## Crystals of space group P3m1: elastic constant C44 and elastic constant C12

Using UPET with PET-OMat-S, we calculated the elastic constant C44 and elastic constant C12 of 16 crystals of space group P3m1. The results are tabulated here.

| crystal | C44 (GPa) | C12 (GPa) |
|---|---|---|
| K3NaHg8 | 5 | 8.6 |
| Al3Bi2As | 24 | 28.1 |
| MgHg5Te3Se3 | 11 | 30.4 |
| Ga2BiAs | 12 | 34.2 |
| AlGa5As6 | 35 | 35.2 |
| ZnCd7Se8 | 14 | 37.0 |
| AlInAs2 | 27 | 38.5 |
| Cd4Se3S | 14 | 38.8 |
| Zn4Hg4SeS7 | 21 | 40.8 |
| In2NiAu | 0 | 49.8 |
| Si3GeC2 | 44 | 75.9 |
| Mg4SiGeO8 | 68 | 77.7 |
| NiAuPdSn | 25 | 93.8 |
| Ti2TaCo8Mo | 63 | 118.3 |
| Fe2Co7Pd | 38 | 140.3 |
| ZrVN2 | 153 | 145.4 |

Among all entries, ZrVN2 has the highest elastic constant C12 at 145.4 GPa, while K3NaHg8 has the lowest at 8.6 GPa. The data show a tendency for elastic constant C12 to be higher where elastic constant C44 is higher. Compared with In2NiAu, Al3Bi2As has a higher elastic constant C44 (24 GPa versus 0 GPa) and yet a lower elastic constant C12 (28.1 GPa versus 49.8 GPa). AlGa5As6 and Zn4Hg4SeS7 also deviate from this trend. Although AlGa5As6 has the higher elastic constant C44 (35 GPa against 21 GPa for Zn4Hg4SeS7), its elastic constant C12 is lower, at 35.2 GPa compared with 40.8 GPa.